Calculated values of the elastic constant C11 and minimum optical phonon frequency are reported here for 17 crystals that contain titanium. All calculations used LDA as implemented in VASP.

```
crystal	structure	C11 (GPa)	min. optical phonon at Γ (cm⁻¹)
TiSnPb2O6	P4/mmm	321.09	-182
Ti3NiSi8	Pm-3m	133.02	-72
NaTi2BiO6	P4mm	273.83	52
ZrTiSn2S2O4	I4mm	213.53	66
TiO2	fluorite	664.66	98
TiO2	rutile	292.92	110
TiTaW2Mo4	P4/mmm	419.80	119
HfTi2Fe	P4/mmm	284.33	131
TiSiC2	P-4m2	378.39	138
Ti3InN4	Pm-3m	485.64	138
HfTi2CN2	P-3m1	526.81	140
TiNiWMo	F-43m	312.55	144
Ti3Al	Fm-3m	128.08	171
TiMo2	CdI2 type	329.04	201
TiPtGe	half-Heusler	235.45	203
TiSi2C3	I-4m2	418.82	212
Sc3TiN4	Pm-3m	526.70	247
```

In terms of minimum optical phonon frequency, Sc3TiN4 (247 cm⁻¹) and TiSnPb2O6 (-182 cm⁻¹) mark the two ends of the range. Within this set, the minimum optical phonon frequency shows no consistent dependence on the elastic constant C11. Separating the table into the 5 crystals that contain oxygen and the rest gives mean values of minimum optical phonon frequency of 29 cm⁻¹ and 148 cm⁻¹, respectively.

Imaginary phonon frequencies appear in the table as negative values. When one occurs, the structure cannot be regarded as stable in this form.